# Calculated maximum atomic spin moment and density of states near the Fermi level of point defects in crystals that contain cobalt

The table holds maximum atomic spin moment and density of states near the Fermi level for 11 point defects in crystals that contain cobalt. The values come from PBE calculations run in FLEUR. Before these calculations, each structure was relaxed with PBEsol.

```
crystal      crystal structure                        defect  max. spin moment of an atom (μB)  DOS within 0.4 eV of the Fermi level (states/eV per atom)
NbCo3               Cu3Au type  Nb vacancy, cell of 31 atoms                             1.090                                                      1.033
CoCu2Pt3                  P3m1                      16.7% Ir                             1.883                                                      0.827
Fe2Co2Ni7Pt               Pmm2                      14.3% Cu                             2.848                                                      0.992
TaCo6W                   P-6m2                      16.7% Pt                             0.521                                                      0.762
Co2CuAg                  P-6m2                        25% Au                             1.783                                                      0.874
Fe3CoNi8                  Pmmm                      12.5% Al                             2.839                                                      0.898
Co2Cu                    P-3m1                      12.5% Fe                             2.266                                                      0.864
Co7Ag3Rh2                 P3m1                      14.3% Al                             1.884                                                      0.936
FeCo7                   P4/mmm                      14.3% Au                             2.476                                                      1.157
CoNiPd                   P-3m1                        25% Zn                             1.869                                                      1.179
Co                         fcc                      12.5% Ni                             1.697                                                      1.097
```

No clear link between density of states near the Fermi level and maximum atomic spin moment appears here. The mean density of states near the Fermi level is 0.855 states/eV per atom among the 3 crystals that contain copper and 1.007 states/eV per atom among the rest. The highest density of states near the Fermi level in the table belongs to CoNiPd with 25% Zn (1.179 states/eV per atom), the lowest to TaCo6W with 16.7% Pt (0.762 states/eV per atom).